Here are 14 point defects in crystals that contain silicon with their maximum gap near the Fermi level and distance to the site's neighbours. The values come from PBE calculations run in the unnamed plane-wave code.

```
crystal,crystal structure,defect,max. gap near the Fermi level (eV),mean distance to neighbours (Å)
Si4GeSn,P3m1,"Al-doped, cell of 24 atoms",0.2,2.46
SiGe,zinc blende,"Bi-doped, cell of 32 atoms",0.3,2.68
Zn2SiGeAs4,I-4,"Al-doped, cell of 32 atoms",0.4,2.46
Si,diamond,1.85% P,0.5,2.37
Si3Ge2,C2/m,"Sb-doped, cell of 40 atoms",0.5,2.64
Si3Se2O4,C2,"Sb-doped, cell of 27 atoms",0.8,1.99
Si4SnC5,R3m,"Ge-doped, cell of 70 atoms",1.1,2.01
SiGe5AsP5,–,"10% S, sheet",1.3,2.35
ZrHfSi2O8,I-4,"P-doped, cell of 24 atoms",1.3,2.17
Ge2SiN4,Pm,25% Sb,1.5,2.08
YScSi2O7,C2,"Fe-doped, cell of 33 atoms",1.6,1.78
ZnSiO3,C2/m,"N-doped, cell of 30 atoms",1.6,1.87
HfSi2N4,Cc,4.17% O,1.7,1.75
Si3Ge3N8,P-6,"O-doped, cell of 42 atoms",2.1,1.90
```

The distance to the site's neighbours runs from 1.75 Å for HfSi2N4 with 4.17% O up to 2.68 Å for Bi-doped SiGe. Crystals with a larger maximum gap near the Fermi level mostly have a smaller distance to the site's neighbours, though not in every case. SiGe5AsP5 with 10% S and Sb-doped Si3Se2O4 go against this. SiGe5AsP5 with 10% S has the larger maximum gap near the Fermi level of the two (1.3 eV against 0.8 eV), yet its distance to the site's neighbours is larger: 2.35 Å against 1.99 Å. The same thing happens with O-doped Si3Ge3N8 and Fe-doped YScSi2O7. With 2.1 eV, O-doped Si3Ge3N8 has the larger maximum gap near the Fermi level (against 1.6 eV for Fe-doped YScSi2O7), but its distance to the site's neighbours is larger: 1.90 Å against 1.78 Å. Averaged over the 7 crystals that contain germanium, the distance to the site's neighbours is 2.37 Å. For the rest it is 1.99 Å.